# Crystals of space group Pm: Debye temperature, volume per atom and density

This table holds calculated values for 17 crystals of space group Pm. It gives their Debye temperature, volume per atom and density. PET-MAD-S 1.6 in UPET was used.

```
crystal,elastic Debye temperature (K),volume per atom (Å³),density (g/cm³)
Lu4AlGaIn4N10,457,12.0,9.640
V2W2Si5Ge3,573,13.6,8.448
Al5InSb2As4,307,25.9,4.235
Hf2V2Si3Ge,436,15.3,8.348
SiGe18Pb,289,23.7,5.408
Ti2PtIrSi4,310,14.5,8.494
ScAl2InN4,596,12.6,4.430
Ga4Sb2AsP,303,24.9,5.228
HfSi2Ge2SnN8,373,13.0,5.556
In8Sb3P5,240,29.0,5.157
Ba7CaPb16,121,37.4,7.988
Cd4TeSeS2,183,28.5,5.248
Cu2AgAu3Sn2,147,18.1,12.200
Ga3SbN4,405,12.9,6.231
Al2GaInP4,414,21.7,3.468
ZrHf5N4,419,14.0,12.368
Si10GeSn,480,21.4,3.052
```

Crystals with a higher Debye temperature mostly have a smaller volume per atom. The tendency does not hold for Si10GeSn and HfSi2Ge2SnN8. The Debye temperature of Si10GeSn is higher (480 K, against 373 K for HfSi2Ge2SnN8). Its volume per atom is larger (21.4 Å³, against 13.0 Å³).

The Debye temperature of Al5InSb2As4 is 307 K, that of Ti2PtIrSi4 is 310 K. These are almost equal. The volume per atom, however, is 25.9 Å³ for Al5InSb2As4 and 14.5 Å³ for Ti2PtIrSi4. The mean Debye temperature is 450 K for the crystals that contain nitrogen. There are 5 of them. The mean for all other crystals is 317 K. The Debye temperature ranges from 121 K for Ba7CaPb16 to 596 K for ScAl2InN4.